We begin with a table of 8 crystals of space group P-3m1 that contain selenium, giving the formation energy and volume per atom of each as calculated with r2SCAN+D3(BJ) in the program VASP.

```
crystal,formation energy (eV/atom),volume per atom (Å³)
Zr3TiSe8,-1.4964,24.598
MoSeS,-0.8941,19.126
In2Se2S,-0.6882,24.844
Hf2TeSe3,-1.4085,26.308
Bi4P2Se3,-0.1903,26.973
MoTeSe,-0.4993,22.865
ZrHfTe2Se2,-1.2727,27.912
ZrSeS,-1.5236,24.031
```

The formation energy is highest for Bi4P2Se3 (−0.1903 eV/atom) and lowest for ZrSeS (−1.5236 eV/atom). Setting the volume per atom against the formation energy, we find no consistent pattern in these crystals. Zr3TiSe8 and In2Se2S have almost the same volume per atom, 24.598 Å³ and 24.844 Å³, but clearly different formation energies: −1.4964 eV/atom and −0.6882 eV/atom.